The table below lists the mean nearest-neighbour distance, Debye temperature and density of 10 crystals of space group Fm-3m, calculated with LDA in GPAW.

| crystal | mean nearest-neighbour distance (Å) | elastic Debye temperature (K) | density (g/cm³) |
|---|---|---|---|
| KScTi2O6 | 2.06 | 764.41 | 4.176 |
| Sr2TiSnO6 | 2.11 | 609.61 | 5.960 |
| Ba2TiSnO6 | 2.14 | 566.77 | 6.906 |
| Ba2TaSbO6 | 2.20 | 392.60 | 7.534 |
| Ba2ZrSnO6 | 2.22 | 528.95 | 6.957 |
| Li6MgCl8 | 2.48 | 412.12 | 2.330 |
| TiTaRh6 | 2.69 | 498.00 | 12.789 |
| K2TeCl6 | 2.72 | 207.41 | 2.999 |
| Rb2TeCl6 | 2.73 | 190.91 | 3.545 |
| Cs2TeCl6 | 2.75 | 172.12 | 3.975 |

Of the crystals in the table, KScTi2O6 has the highest Debye temperature, 764.41 K, and Cs2TeCl6 the lowest, 172.12 K. On the whole, crystals with a higher Debye temperature tend to have a smaller mean nearest-neighbour distance, although the trend is not without exceptions. TiTaRh6 is one case that doesn't fit. Its Debye temperature of 498.00 K is higher than the 392.60 K of Ba2TaSbO6. Its mean nearest-neighbour distance of 2.69 Å is larger than the 2.20 Å of Ba2TaSbO6.

Calculations of this type leave open whether all the crystals listed can be made, and some of them have so far existed only on paper.